Calculated maximum atomic spin moment and lattice parameter a of crystals with the antifluorite structure

Here I collect 7 crystals with the antifluorite structure together with their maximum atomic spin moment and lattice parameter a. All values come from my own PBE calculations in VASP.

```
crystal  max. spin moment of an atom (μB)   a (Å)
Co2Si                               0.226  5.2717
Fe2Ni                               2.811  5.4870
Co2Ru                               0.941  5.5375
Ni2Ru                               1.497  5.6267
Cu2Ru                               1.433  5.7468
Al2Mo                               0.893  6.0871
Ag2Ru                               1.715  6.2299
```

I can make out no clear relation between maximum atomic spin moment and lattice parameter a in this table. The lattice parameter a ranges from 5.2717 Å for Co2Si up to 6.2299 Å for Ag2Ru.